Point defects in crystals that contain silver, change in volume per atom, density of states near the Fermi level and distance to the site's neighbours from calculation

We report calculated change in volume per atom, density of states near the Fermi level and distance to the site's neighbours for 14 point defects in crystals that contain silver. Calculations used LDA in VASP.

```
crystal,crystal structure,defect,change in volume (%),DOS within 0.4 eV of the Fermi level (states/eV per atom),mean distance to neighbours (Å)
In3Ag3Sn2,P3m1,"Pb-doped, cell of 32 atoms",1.05,0.39,3.3191
Ag2Au2PdSb,P-4m2,25% Cd,1.07,0.43,2.8087
BaZrAg2Sb4,P4mm,"W-doped, cell of 32 atoms",-0.81,0.43,3.1365
Al6CuAg,P4/mmm,"Pt-doped, cell of 32 atoms",0.13,0.35,2.7656
Al6NiAg2Pt,Cm,5.56% Si,-0.22,0.23,2.8238
Li2AlAg,F-43m,"Zn-doped, cell of 32 atoms",-0.31,0.33,2.6403
Mn2AlAg,P4/mmm,25% Cu,0.24,0.81,2.6618
YAg2,I4/mmm,"Sc-doped, cell of 27 atoms",-1.29,0.39,2.9223
Ag2F,CdI2 type,"B-doped, cell of 27 atoms",0.24,0.18,2.2876
AlAg,WC type,"8.33% Si, −0.8% biaxial strain in the (0001) plane",0.08,0.26,2.8038
Ag3Bi,Cu3Au type,"Pb-doped, cell of 32 atoms",-0.45,0.29,2.9778
SrAlAg2Sb,I4mm,"Ba-doped, cell of 25 atoms",1.22,0.30,3.5306
Ag3Sb,Pmm2,"Mg-doped, cell of 32 atoms",0.42,0.26,2.9760
LiAg7,Fm-3m,3.57% In,0.84,0.27,2.8444
```

Within this table, distance to the site's neighbours does not follow change in volume per atom in any evident way. Among the listed crystals, change in volume per atom is largest for Ba-doped SrAlAg2Sb (1.22 %) and smallest for Sc-doped YAg2 (-1.29 %).